Results for crystals that contain aluminium: density, volume per atom and effective hole mass

Below are 9 crystals that contain aluminium. Their density, volume per atom and effective hole mass come from calculations with RPBE, run in VASP. Keep in mind that the mean atomic mass is fixed by the formula. It is not an outcome of the calculations.

| crystal | density (g/cm³) | volume per atom (Å³) | mean atomic mass (u) | hole mass (mₑ) |
|---|---|---|---|---|
| Al5InP6 (P31m) | 2.73 | 22.09 | 36 | 0.40 |
| Al4As3P (Pm) | 3.24 | 23.30 | 45 | 0.31 |
| AlGaInP3 (P3m1) | 3.63 | 23.19 | 51 | 0.24 |
| ScZnAlC2 (P-4m2) | 3.85 | 13.94 | 32 | 2.16 |
| Al5InAs6 (P31m) | 3.87 | 24.98 | 58 | 0.23 |
| Al5InN6 (P31m) | 3.98 | 11.60 | 28 | 0.67 |
| AlInAsP (Pmm2) | 4.04 | 25.46 | 62 | 0.17 |
| ScAl2InN4 (R3m) | 5.29 | 10.58 | 34 | 0.69 |
| Ba2TaAlO6 (Fm-3m) | 7.18 | 13.39 | 58 | 1.18 |

Most crystals with a larger volume per atom have a smaller effective hole mass. This is a tendency, not a strict rule. ScZnAlC2 and Al5InN6 go against this tendency. ScZnAlC2 has the larger volume per atom of the two (13.94 Å³ and 11.60 Å³), but its effective hole mass of 2.16 mₑ is larger than that of Al5InN6, which is 0.67 mₑ. Of all the crystals here, ScZnAlC2 has the largest effective hole mass, with 2.16 mₑ. The smallest effective hole mass is found for AlInAsP, with 0.17 mₑ. Averaged over the 6 crystals that contain indium, the effective hole mass is 0.40 mₑ. Averaged over all other crystals, it is 1.22 mₑ. The effective hole mass falls steadily along Al5InN6 0.67 mₑ, Al5InP6 0.40 mₑ, Al5InAs6 0.23 mₑ. Each step replaces one element by the next one down its group.